The table lists defect formation energy and outward shift of the neighbours for 12 point defects in crystals that contain cobalt. All values are calculated with PET-OMat-S in UPET.

| crystal | crystal structure | defect | defect formation energy (eV) | mean outward shift of neighbours (Å) |
|---|---|---|---|---|
| Na2MnCoAs2 | P-4m2 | Na vacancy, cell of 23 atoms | 0.66 | −0.03 |
| CoCuSn2 | P-3m1 | Sn-on-Cu antisite, cell of 36 atoms | 0.70 | 0.13 |
| CoNi2Si6 | P-3m1 | Co-on-Si antisite (next to 3 Co, 1 Ni and 6 Si), cell of 36 atoms | 0.82 | −0.01 |
| TaCo3 | Cu3Au type | Co-on-Ta antisite, cell of 32 atoms | 1.05 | −0.07 |
| AlCoAg | I4mm | Ag vacancy, cell of 26 atoms | 1.13 | −0.03 |
| HfCoNiSi2 | I-4m2 | Co vacancy, cell of 24 atoms | 1.13 | −0.18 |
| FeCo2Pt | Pmmm | Co vacancy, cell of 31 atoms | 1.68 | −0.01 |
| Al4Co3Ru | P4/mmm | Co-on-Al antisite (14-fold site), cell of 32 atoms | 1.74 | −0.01 |
| Co3Ag3Sn2 | R-3m | Sn vacancy, cell of 31 atoms | 1.87 | −0.03 |
| CoPtSi2 | Pmn2_1 | Co-on-Si antisite (site 1 of 2), cell of 32 atoms | 2.12 | 0.02 |
| TiCoSb | half-Heusler | Ti-on-Sb antisite, cell of 24 atoms | 2.34 | −0.11 |
| CoSbS | P2_13 | S vacancy, cell of 23 atoms | 2.74 | −0.04 |

Here, knowing outward shift of the neighbours says little about defect formation energy. Outward shift of the neighbours ranges from −0.18 Å for the Co vacancy in HfCoNiSi2 to 0.13 Å for the Sn-on-Cu antisite in CoCuSn2.